Computed density of states near the Fermi level, maximum shift of a host atom, outward shift of the neighbours and defect formation energy of point defects in crystals that contain germanium

We consider 16 point defects in crystals that contain germanium. Their density of states near the Fermi level, maximum shift of a host atom, outward shift of the neighbours and defect formation energy were computed in GPAW at the PBEsol level and are listed below.

| crystal | crystal structure | defect | DOS within 0.4 eV of the Fermi level (states/eV per atom) | max. shift of a host atom (Å) | mean outward shift of neighbours (Å) | defect formation energy (eV) |
|---|---|---|---|---|---|---|
| Ta6GeSn | Pm-3 | Ge vacancy, cell of 31 atoms | 0.99 | 0.1 | 0.058 | 4.906 |
| Ti4Si3Ge | P2/m | Ti vacancy (site 2 of 2), cell of 31 atoms | 0.63 | 0.1 | -0.055 | 1.855 |
| TiSiGe | Fdd2 | Ti vacancy, cell of 35 atoms | 0.43 | 0.1 | -0.041 | 3.705 |
| MoSiGe | Pnma | Si vacancy, cell of 23 atoms | 0.41 | 0.1 | 0.010 | 3.938 |
| Pt2Ge | P-62m | Ge vacancy (site 1 of 2), cell of 26 atoms | 0.40 | 0.6 | -0.095 | 2.683 |
| WMoSi3Ge | P4mm | Ge vacancy, cell of 23 atoms | 0.37 | 0.2 | -0.052 | 2.470 |
| Li2CdGe | Heusler | Ge vacancy, cell of 31 atoms | 0.29 | 0.1 | -0.026 | 0.871 |
| GeSn | P3m1 | Sn vacancy (next to 4 Ge), cell of 31 atoms | 0.27 | 2.2 | -0.721 | 1.628 |
| Si4Ge4SnC | Cm | Ge vacancy (site 4 of 4), cell of 29 atoms | 0.27 | 1.0 | -0.557 | 1.662 |
| Ge2PbC3 | P3m1 | C vacancy (site 2 of 3), cell of 23 atoms | 0.21 | 0.2 | 0.161 | -2.458 |
| Si4Ge5Sn | R3m | Ge vacancy (site 2 of 5), cell of 29 atoms | 0.21 | 2.1 | -0.613 | 2.441 |
| Si2GeC | R3m | Ge vacancy, cell of 27 atoms | 0.16 | 0.5 | -0.362 | -1.882 |
| Si3Ge4Pb | P-4m2 | Si-on-Ge antisite (next to 2 Pb and 2 Si), cell of 32 atoms | 0.11 | 0.0 | -0.038 | 0.107 |
| SiGe2C | Cm | Ge vacancy (next to 4 Ge), cell of 31 atoms | 0.10 | 0.5 | -0.278 | 0.501 |
| Si2Ge3Sn | P3m1 | Sn-on-Si antisite (site 1 of 2), cell of 24 atoms | 0.09 | 0.2 | 0.148 | 0.040 |
| Ge7Sn | Amm2 | Sn-on-Ge antisite (site 5 of 5), cell of 32 atoms | 0.06 | 0.1 | 0.119 | 0.018 |

On the whole, the defect formation energy is higher where the density of states near the Fermi level is higher. This is a tendency, not a law. Not every pair follows this. The Ge vacancy in Li2CdGe has a density of states near the Fermi level of 0.29 states/eV per atom, and the Ge vacancy in Si4Ge5Sn one of 0.21 states/eV per atom. The defect formation energy of the Ge vacancy in Li2CdGe is lower, however, at 0.871 eV compared with 2.441 eV. Among these crystals, the density of states near the Fermi level of the Ge vacancy in Ta6GeSn is highest, namely 0.99 states/eV per atom. That of the Sn-on-Ge antisite in Ge7Sn is lowest, namely 0.06 states/eV per atom. Here the defects carry no charge. Their energies are referenced to the pure elements, with which atoms are exchanged.